Crystals that contain phosphorus: density, minimum direct gap and mean nearest-neighbour distance

For 7 crystals that contain phosphorus, the density, minimum direct gap and mean nearest-neighbour distance were calculated with BEEF-vdW using VASP 6.6.1. The results are collected in the following table. The mean atomic mass in the table is not a calculated result but follows directly from the chemical formula.

```
crystal	structure	density (g/cm³)	minimum direct gap (eV)	mean nearest-neighbour distance (Å)	mean atomic mass (u)
NaBeP	P6_3/mmc	2.024	1.89	2.44	21.0
Al3InP4	Amm2	2.994	1.70	2.40	40.0
MgCdSi2P4	I-4	3.063	1.71	2.34	39.6
AlGaIn2P4	P-4m2	3.953	1.17	2.45	56.3
AlIn4P5	R3m	4.182	0.80	2.52	64.1
GaInP2	P3m1	4.290	0.50	2.44	61.6
CdGeP2	I-42d	4.377	0.62	2.43	61.7
```

The crystals NaBeP and GaInP2 mark the two ends of the range in minimum direct gap, with 1.89 eV and 0.50 eV, respectively. In general, the minimum direct gap is smaller where the density is higher. A counterexample is provided by MgCdSi2P4 and Al3InP4. The former has the higher density, 3.063 g/cm³ as opposed to 2.994 g/cm³, but the larger minimum direct gap, 1.71 eV as opposed to 1.70 eV.